I run PET-OMat-S calculations in UPET for 14 crystals of space group R-3m, and the table shows the resulting volume per atom and density. The mean atomic mass is not a calculated result. It follows from the formula alone.

| crystal | volume per atom (Å³) | density (g/cm³) | mean atomic mass (u) |
|---|---|---|---|
| In2FeCu4W | 14.76 | 10.18 | 90.4 |
| NiRu3Si8 | 14.79 | 5.49 | 48.9 |
| TaNbC2 | 11.33 | 10.91 | 74.5 |
| Y2Sc2InN5 | 13.08 | 5.74 | 45.3 |
| KLaCl4 | 31.00 | 2.86 | 53.3 |
| Ga4C3 | 12.70 | 5.88 | 45.0 |
| K4PbP2 | 39.15 | 2.58 | 60.8 |
| RhRu4 | 13.86 | 12.15 | 101.4 |
| Fe6CuSn4 | 15.82 | 8.33 | 79.4 |
| Ca2SeS | 24.91 | 3.19 | 47.8 |
| Zr2FeCu3 | 14.79 | 8.03 | 71.5 |
| CaMnI2F2 | 34.47 | 3.11 | 64.5 |
| MoSn3S8 | 24.33 | 4.03 | 59.0 |
| In4SiGe3O14 | 10.69 | 6.56 | 42.2 |

On the whole, the volume per atom falls as the density rises: where the density is higher, the volume per atom tends to be smaller. Against this tendency, RhRu4 has a higher density than In4SiGe3O14 (12.15 g/cm³ against 6.56 g/cm³) and yet a larger volume per atom (13.86 Å³ against 10.69 Å³).

The higher density of RhRu4 comes from its heavier atoms. They average 101.4 u, while those of In4SiGe3O14 average 42.2 u, and this more than makes up for the larger volume per atom of RhRu4. Averaged over the crystals that contain indium, 3 in all, the volume per atom is 12.84 Å³. For the rest it is 21.56 Å³.